Here are 15 crystals of two elements. We calculated their elastic constant C44, elastic constant C33 and minimum direct gap with vdW-DF-C09, using SIESTA.

\begin{tabular}{lrrrr}
\hline
crystal & structure & C44 (GPa) & C33 (GPa) & minimum direct gap (eV) \\
\hline
HgCl2 & R-3m & 8.5 & 33.2 & 2.42 \\
CdCl2 & R-3m & 8.7 & 29.3 & 3.62 \\
ZnCl2 & R-3m & 11.1 & 39.2 & 4.49 \\
CaCl2 & R-3m & 12.3 & 19.5 & 5.52 \\
HfS2 & CdI2 type & 16.4 & 53.4 & 1.68 \\
ZrS2 & CdI2 type & 16.7 & 54.0 & 1.34 \\
HfO2 & I4\_1/amd & 23.7 & 228.2 & 4.56 \\
InP & wurtzite & 24.2 & 124.7 & 0.56 \\
AlP & wurtzite & 34.2 & 170.8 & 2.39 \\
Mg3P2 & P-3m1 & 35.2 & 96.5 & 1.75 \\
GaP & wurtzite & 39.2 & 173.2 & 1.27 \\
AlN & P-6m2 & 44.5 & 66.7 & 1.45 \\
La2O3 & P-3m1 & 75.4 & 141.5 & 3.90 \\
BP & wurtzite & 128.7 & 447.6 & 2.74 \\
SiO2 & I4\_1/amd & 151.0 & 338.9 & 6.44 \\
\hline
\end{tabular}

Now compare the elastic constant C44 with the elastic constant C33. A higher elastic constant C44 mostly comes with a higher elastic constant C33. The trend isn't perfect. Compare AlN with HfO2. Elastic constant C44: 44.5 GPa and 23.7 GPa. Elastic constant C33: 66.7 GPa and 228.2 GPa. So AlN has the higher elastic constant C44, but its elastic constant C33 is lower. Follow one element down its group: BP 128.7 GPa, AlP 34.2 GPa, GaP 39.2 GPa, InP 24.2 GPa. The elastic constant C44 neither rises nor falls the whole way.